Mean nearest-neighbour distance, band gap and effective hole mass of crystals of space group Imm2

The table lists the mean nearest-neighbour distance, band gap and effective hole mass of 18 crystals of space group Imm2, calculated with r2SCAN in VASP 6.6.1.

| crystal | mean nearest-neighbour distance (Å) | band gap (eV) | hole mass (mₑ) |
|---|---|---|---|
| CaGe6N8 | 1.8657 | 3.426 | 1.5 |
| SrGe6N8 | 1.8838 | 3.399 | 1.4 |
| BaGe6N8 | 1.8934 | 3.418 | 1.3 |
| YGaCu2O4 | 1.8987 | 1.514 | 3.7 |
| HfTi2SnO8 | 1.9732 | 2.338 | 1.9 |
| LaSc3O6 | 2.0947 | 4.144 | 1.1 |
| In2BP3 | 2.1850 | 0.524 | 0.2 |
| Al3Ga2P4N | 2.2042 | 1.089 | 0.4 |
| Al2SeS2 | 2.3003 | 1.647 | 0.8 |
| Al4GaP5 | 2.3671 | 1.911 | 0.3 |
| Si5Sn | 2.3868 | 0.504 | 0.2 |
| SiGe9 | 2.4339 | 0.540 | 0.1 |
| Al5GaIn2As8 | 2.4750 | 1.141 | 0.2 |
| AlGaInAs3 | 2.4927 | 0.960 | 0.2 |
| Cd5TeSe3S | 2.6513 | 0.902 | 0.3 |
| Al3Ga2Sb5 | 2.6641 | 1.121 | 0.1 |
| Sc2GeTe2Se2 | 2.7019 | 0.637 | 0.5 |
| SnPb2Te2Se | 3.0802 | 0.442 | 0.1 |

Crystals with a larger effective hole mass tend to have a smaller mean nearest-neighbour distance. Sc2GeTe2Se2 and In2BP3 run against this tendency. Sc2GeTe2Se2 has the larger effective hole mass of the two (0.5 mₑ against 0.2 mₑ), yet its mean nearest-neighbour distance is larger (2.7019 Å against 2.1850 Å).